# Calculated electron affinity, ionisation energy and band gap of films with (010) faces

Calculations with HSE06 in the unnamed plane-wave code gave the electron affinity, ionisation energy and band gap listed here for 16 films with (010) faces. Before these calculations, all structures had been relaxed with PBEsol.

```
crystal           crystal structure                    film  electron affinity (eV)  ionisation energy (eV)  band gap (eV)
TiO2(010)                      Pnma                   7.5 Å                   3.865                   8.821          4.956
GeTe2O6(010)                 P2_1/c                  13.8 Å                   3.787                   7.665          3.878
TiSiN2O(010)                     Cc                   5.8 Å                   2.828                   5.973          3.145
Na2GaCoO4(010)                 C2/m                   5.9 Å                   2.359                   5.357          2.998
MgZnO2(010)                    C2/m                   6.0 Å                   3.157                   5.730          2.573
ScIn2Cu3O6(010)                C2/m                   9.8 Å                   3.117                   4.898          1.781
Sc3GaIn2N6(010)                C2/m                   9.6 Å                   2.928                   4.565          1.638
ZrInAgTe3(010)               P2_1/m                   4.1 Å                   4.096                   5.716          1.621
Ga2HgSe2(010)                  C2/m                   9.3 Å                   3.866                   5.216          1.350
Ga3InSb2AsP(010)                 Cm                  10.5 Å                   3.915                   5.155          1.240
ScGe2SbTe5(010)                  Cm                  11.9 Å                   3.770                   4.939          1.168
GeSn2N4(010)                 P2_1/m                   8.3 Å                   5.175                   6.285          1.110
Hg3SeS2(010)                     Cm                  12.6 Å                   4.784                   5.887          1.103
PbO2(010)                         –  15 Å, O at the surface                   7.504                   8.533          1.029
Nb2Te3(010)                    C2/m                   3.6 Å                   4.408                   5.046          0.638
ScInN2(010)                       –  8 Å, Sc at the surface                   3.922                   4.544          0.622
```

- TiO2(010) has the largest band gap, 4.956 eV, while ScInN2(010) has the smallest, 0.622 eV.
- Where the band gap is larger, the electron affinity is mostly smaller.
- TiO2(010) and Sc3GaIn2N6(010) go against this tendency. The band gap of TiO2(010) is larger (4.956 eV against 1.638 eV), yet its electron affinity is larger: 3.865 eV against 2.928 eV.
- Another case runs against the trend: GeSn2N4(010) has a larger band gap than ScInN2(010) (1.110 eV and 0.622 eV), but the electron affinity of GeSn2N4(010) is larger, with 5.175 eV against 3.922 eV.
- Of the crystals, 7 contain oxygen. Their mean band gap is 2.909 eV, compared with 1.166 eV for the remainder.